**Minimum direct gap and formation energy of crystals of space group R3: calculated values**

The table lists the minimum direct gap and formation energy of 14 crystals of space group R3, calculated with PBEsol in ABINIT. The mean atomic mass is given for reference. It comes from the formula, not from the calculations.

```
crystal    minimum direct gap (eV)  mean atomic mass (u)  formation energy (eV/atom)
ScAl3O6                        5.3                    22                      −3.205
Mg2SiGeO6                      4.8                    25                      −2.521
Li2TiMoO6                      3.2                    25                      −2.447
Li2NbVO6                       2.7                    25                      −2.492
Sc3GaO6                        4.4                    30                      −3.171
YAl2GaO6                       4.2                    31                      −2.888
NaLiNb2O6                      3.2                    31                      −2.579
Sc2AlInO6                      3.8                    33                      −2.952
LaYSc2O6                       4.2                    41                      −3.462
HfZn2SiO6                      3.5                    43                      −2.439
Na2NbBiO6                      1.5                    44                      −1.820
HfZn2GeO6                      3.1                    48                      −2.146
HfZn2SnO6                      2.7                    52                      −2.135
GaIn2BiO6                      2.4                    60                      −1.549
```

Crystals with a higher formation energy mostly have a smaller minimum direct gap. Mg2SiGeO6 departs from the tendency relative to Sc2AlInO6: a higher formation energy (−2.521 eV/atom against −2.952 eV/atom) with a larger minimum direct gap (4.8 eV against 3.8 eV). Of all entries, ScAl3O6 has the largest minimum direct gap (5.3 eV). The smallest belongs to Na2NbBiO6 (1.5 eV). Mg2SiGeO6 and Li2NbVO6 have nearly the same formation energy (−2.521 eV/atom and −2.492 eV/atom) but clearly different minimum direct gaps (4.8 eV and 2.7 eV). The series HfZn2SiO6 3.5 eV, HfZn2GeO6 3.1 eV, HfZn2SnO6 2.7 eV replaces one element by the next one down its group. The minimum direct gap decreases at every step.